**Crystals that contain hafnium: computed volume per atom, formation energy, density and density of states near the Fermi level**

The table lists volume per atom, formation energy, density and density of states near the Fermi level for 9 crystals that contain hafnium, calculated at the rSCAN level with VASP.

| crystal | structure | volume per atom (Å³) | formation energy (eV/atom) | density (g/cm³) | DOS within 0.2 eV of the Fermi level (states/eV per atom) |
|---|---|---|---|---|---|
| HfPdTe4 | P-3m1 | 29.6 | -0.6279 | 7.426 | 0.28 |
| HfCo2Si2 | I4/mmm | 13.0 | -0.7202 | 8.989 | 0.44 |
| Hf2Ti3N5 | I4/mmm | 10.4 | -1.9742 | 9.105 | 0.40 |
| HfWN2 | P-6m2 | 10.8 | -0.9762 | 15.024 | 0.22 |
| HfTa | P-3m1 | 20.1 | 0.2590 | 14.843 | 1.39 |
| HfIn3N4 | Pm-3m | 12.7 | -0.3034 | 9.473 | 0.27 |
| Sc3HfN4 | Pm-3m | 11.3 | -2.2426 | 6.757 | 0.14 |
| Hf3AlC | Pm-3m | 17.5 | -0.5920 | 10.925 | 0.47 |
| HfWCN | P3m1 | 11.1 | -0.7423 | 14.479 | 0.37 |

The volume per atom of HfPdTe4, 29.6 Å³, is the largest volume per atom listed, while that of Hf2Ti3N5, 10.4 Å³, is the smallest volume per atom. A larger volume per atom generally goes with a higher formation energy across these crystals. Compare HfPdTe4 with HfIn3N4: the volume per atom is 29.6 Å³ against 12.7 Å³, while the formation energy is -0.6279 eV/atom against -0.3034 eV/atom, so the formation energy of HfPdTe4 is lower despite its larger volume per atom. The same deviation occurs for Sc3HfN4 and HfWN2. With a volume per atom of 11.3 Å³ against 10.8 Å³, Sc3HfN4 has the larger volume per atom, while its formation energy (-2.2426 eV/atom) is lower than that of HfWN2 (-0.9762 eV/atom). For the 5 crystals that contain nitrogen, the mean volume per atom comes to 11.3 Å³, while the other crystals give 20.1 Å³.